Calculated data: elastic constant C12, maximum zone-centre phonon frequency without LO shift, elastic constant C13 and Young's modulus of 12 crystals of space group P3m1. Method: PET-MAD-S 1.6. Program: UPET.

| crystal | C12 (GPa) | max. phonon at Γ, no LO shift (cm⁻¹) | C13 (GPa) | Young's modulus (GPa) |
|---|---|---|---|---|
| GaIn2Sb2P | 31.99 | 303.19 | 29.0 | 64.00 |
| Nb5MoP3C3 | 127.26 | 637.50 | 181.8 | 283.24 |
| Ta2GeSnC2 | 98.48 | 696.73 | 126.8 | 108.98 |
| CdHgTeS | 39.45 | 236.15 | 32.7 | 35.61 |
| Zn3Hg3Te4Se2 | 30.32 | 212.23 | 30.8 | 46.68 |
| NbVN2 | 190.71 | 625.39 | 192.3 | 107.99 |
| Si6Ge9Sn | 46.09 | 470.94 | 33.7 | 105.49 |
| GaBBi2 | 26.29 | 476.98 | 26.6 | 75.71 |
| SiGe7 | 41.98 | 388.71 | 29.6 | 98.64 |
| Ti2AlAg | 88.44 | 287.06 | 62.8 | 55.61 |
| LiGaS2 | 38.45 | 457.96 | 20.0 | 50.62 |
| InCuSe2 | 47.65 | 234.84 | 29.9 | 49.80 |

There is a tendency here. Crystals with a higher elastic constant C12 usually have a higher elastic constant C13. Compare SiGe7 with Zn3Hg3Te4Se2. SiGe7 has the higher elastic constant C12 (41.98 GPa against 30.32 GPa), but its elastic constant C13 is lower (29.6 GPa against 30.8 GPa). A further case runs against the trend. InCuSe2 has a higher elastic constant C12 than CdHgTeS (47.65 GPa and 39.45 GPa). Even so, the elastic constant C13 of InCuSe2 is lower than that of CdHgTeS (29.9 GPa and 32.7 GPa). The 3 crystals that contain gallium have a mean elastic constant C13 of 25.2 GPa. The others have a mean elastic constant C13 of 80.0 GPa. NbVN2 has the highest elastic constant C13 in the table, 192.3 GPa. LiGaS2 has the lowest elastic constant C13, 20.0 GPa.